## Crystals of space group R-3m: density of states near the Fermi level and Fermi velocity

For 13 crystals of space group R-3m, I calculated density of states near the Fermi level and Fermi velocity with PBEsol in SIESTA 5.4.2, and the table collects them. The column for mean atomic mass doesn't depend on the calculations at all, only on the formula.

```
crystal  mean atomic mass (u)  DOS within 0.2 eV of the Fermi level (states/eV per atom)  mean Fermi velocity (×10⁵ m/s)
ZnCu                     64.5                                                       0.27                           11.52
Bi2SbCl                 143.8                                                       0.64                            6.96
P                        31.0                                                       0.21                            6.64
LiGaTe2                  83.0                                                       0.37                            4.60
SiSn                     73.4                                                       0.23                            4.56
Mn2SeS                   55.2                                                       0.62                            4.41
FePt3                   160.3                                                       0.99                            4.38
TaRu                    141.0                                                       1.17                            4.31
Ta2C                    124.6                                                       0.60                            3.87
TaMoSi2                  83.3                                                       0.90                            3.77
CoRh                     80.9                                                       1.50                            3.63
PdPt                    150.8                                                       1.82                            3.51
MgTi                     36.1                                                       0.78                            2.73
```

In general, a higher density of states near the Fermi level goes with a lower Fermi velocity in this table. Bi2SbCl goes against this: its density of states near the Fermi level is higher than that of SiSn (0.64 states/eV per atom against 0.23 states/eV per atom), yet its Fermi velocity is higher, 6.96 ×10⁵ m/s against 4.56 ×10⁵ m/s. For P the density of states near the Fermi level is 0.21 states/eV per atom, the lowest in the set, whereas PdPt reaches 1.82 states/eV per atom, the highest.